### Crystals that contain gallium: band gap and volume per atom

We calculated the band gap and volume per atom of 13 crystals that contain gallium. The method was HISS, and the program was the unnamed code. The column for mean atomic mass needs no calculation. The formula of each crystal determines it.

```
crystal            mean atomic mass (u)  band gap (eV)  volume per atom (Å³)
GaCdBiTe (R3m)                   129.68           0.00                 32.94
GaInTe2 (I4/mcm)                 109.94           0.30                 30.63
Al2GaIn2Sb5 (R3m)                 96.21           0.92                 30.96
Ga2Ag2TeSe3 (C2)                  89.96           1.83                 26.10
Al2GaIn2As5 (R3m)                 72.79           1.42                 24.64
ZnGaCuSe3 (Cm)                    72.59           1.71                 22.15
Y3GaO (Pm-3m)                     70.49           0.00                 20.53
Al2GaIn2P5 (R3m)                  50.82           2.22                 22.14
GaP (rock salt)                   50.35           0.00                 16.45
AlGa2Ag3O6 (C2/m)                 48.84           3.20                 11.53
Ga4C3 (R-3m)                      44.99           1.53                 12.07
Al2GaIn2N5 (R3m)                  42.34           2.74                 12.33
ScGaO3 (R-3c)                     32.54           6.65                 10.14
```

The mean atomic mass generally increases with the volume per atom. This holds for most, though not necessarily all, of the crystals. Compare Al2GaIn2N5 with AlGa2Ag3O6. The volume per atom is 12.33 Å³ for Al2GaIn2N5 and 11.53 Å³ for AlGa2Ag3O6. The mean atomic mass, however, is 42.34 u for Al2GaIn2N5 and 48.84 u for AlGa2Ag3O6, so that of Al2GaIn2N5 is lower.